# Crystals of space group P6_3mc that contain oxygen and their band gaps

This table holds the band gaps of 7 crystals of space group P6_3mc that contain oxygen. The numbers come from LDA calculations run in Quantum ESPRESSO. Before these calculations, the structures were relaxed with a different method, PBEsol. The mean atomic mass is not a calculated result. It follows from the formula.

| crystal | mean atomic mass (u) | band gap (eV) |
|---|---|---|
| SnSiO4 | 35.1 | 2.90 |
| SiGeO4 | 27.5 | 3.91 |
| BaNiO3 | 48.8 | 1.05 |
| TiSiO4 | 23.3 | 4.07 |
| SiPb6O8 | 93.3 | 2.28 |
| SiCO4 | 17.3 | 5.53 |
| SiSn6O8 | 57.9 | 1.68 |

As a rule, a higher mean atomic mass comes with a smaller band gap. There may be exceptions. Take SiPb6O8 and BaNiO3. The mean atomic mass of SiPb6O8 is higher (93.3 u vs. 48.8 u), but its band gap is larger (2.28 eV vs. 1.05 eV). This goes against the trend. The band gap is largest for SiCO4 (5.53 eV) and smallest for BaNiO3 (1.05 eV).